Crystals that contain tin compared by Poisson's ratio, bulk modulus and transverse speed of sound

The table lists the Poisson's ratio, bulk modulus and transverse speed of sound of 9 crystals that contain tin, calculated with SevenNet-l3i5 in SevenNet. The calculations do not produce the mean atomic mass. It follows from the formula.

```json
[
  {"crystal": "SiGeSnO6", "structure": "P1", "Poisson's ratio": 0.23, "mean atomic mass (u)": 35.05, "bulk modulus (GPa)": 30.01, "transverse speed of sound (km/s)": 2.27},
  {"crystal": "ZrSnPb2O6", "structure": "Cm", "Poisson's ratio": 0.28, "mean atomic mass (u)": 72.03, "bulk modulus (GPa)": 109.99, "transverse speed of sound (km/s)": 2.62},
  {"crystal": "AlGaSnO5", "structure": "P2/m", "Poisson's ratio": 0.30, "mean atomic mass (u)": 36.93, "bulk modulus (GPa)": 149.62, "transverse speed of sound (km/s)": 3.65},
  {"crystal": "SiSn3O8", "structure": "C2", "Poisson's ratio": 0.32, "mean atomic mass (u)": 42.68, "bulk modulus (GPa)": 104.87, "transverse speed of sound (km/s)": 2.81},
  {"crystal": "Si2Ge11Sn3", "structure": "Pm", "Poisson's ratio": 0.33, "mean atomic mass (u)": 75.70, "bulk modulus (GPa)": 58.39, "transverse speed of sound (km/s)": 2.16},
  {"crystal": "Zr5AgSn3", "structure": "P6_3/mcm", "Poisson's ratio": 0.33, "mean atomic mass (u)": 102.24, "bulk modulus (GPa)": 106.52, "transverse speed of sound (km/s)": 2.28},
  {"crystal": "ZnSnAs2", "structure": "R3m", "Poisson's ratio": 0.35, "mean atomic mass (u)": 83.48, "bulk modulus (GPa)": 49.46, "transverse speed of sound (km/s)": 1.80},
  {"crystal": "Cd4SiSnO8", "structure": "F-43m", "Poisson's ratio": 0.39, "mean atomic mass (u)": 51.74, "bulk modulus (GPa)": 131.82, "transverse speed of sound (km/s)": 2.25},
  {"crystal": "Ni2CuSn3", "structure": "R-3c", "Poisson's ratio": 0.41, "mean atomic mass (u)": 89.51, "bulk modulus (GPa)": 97.51, "transverse speed of sound (km/s)": 1.54}
]
```

The lowest Poisson's ratio belongs to SiGeSnO6 (0.23), the highest Poisson's ratio to Ni2CuSn3 (0.41). As a rule, the Poisson's ratio is lower where the transverse speed of sound is higher. Compare SiSn3O8 with SiGeSnO6: the transverse speed of sound is 2.81 km/s for SiSn3O8 and 2.27 km/s for SiGeSnO6, while the Poisson's ratio is 0.32 and 0.23. So the crystal with the higher transverse speed of sound here has the higher Poisson's ratio. If we average over the 5 crystals that contain oxygen, we obtain a Poisson's ratio of 0.30. The remaining crystals give 0.35.

The results do not tell us whether each of these crystals can be made. Some are known only on paper.